Surface energy, band gap and ionisation energy in films that contain sodium

For 8 films that contain sodium, the surface energy, band gap and ionisation energy given below were obtained from PBEsol calculations performed in the unnamed plane-wave code.

```
crystal	crystal structure	film	surface energy (J/m²)	band gap (eV)	ionisation energy (eV)
ThNa2F6(10-10)	P-62m	10.4 Å	0.244	6.531	7.91
K2NaAlF6(110)	Fm-3m	5.7 Å	0.488	5.496	7.34
K2Na3Cl5(100)	I4/mmm	6.3 Å	0.278	4.086	5.84
NaLiAl2Se4(110)	C222_1	13.2 Å	0.298	2.394	5.50
Na3Ag2Cl5(010)	Immm	11.0 Å	0.167	2.049	5.18
Na2MnCl4(010)	Pbam	5.9 Å	0.262	1.829	5.15
NaMgAs(101)	P4/nmm	11.2 Å	0.811	0.508	4.83
Na2HfZnO4(010)	C2/m	7.8 Å	1.545	1.624	4.12
```

The data show a tendency for the band gap to be larger in crystals whose ionisation energy is higher. NaMgAs(101) and Na2HfZnO4(010) depart from this tendency. NaMgAs(101) has the higher ionisation energy (4.83 eV against 4.12 eV), yet its band gap (0.508 eV) is smaller than that of Na2HfZnO4(010) (1.624 eV). The smallest band gap in the table is that of NaMgAs(101) (0.508 eV), and the largest band gap is that of ThNa2F6(10-10) (6.531 eV).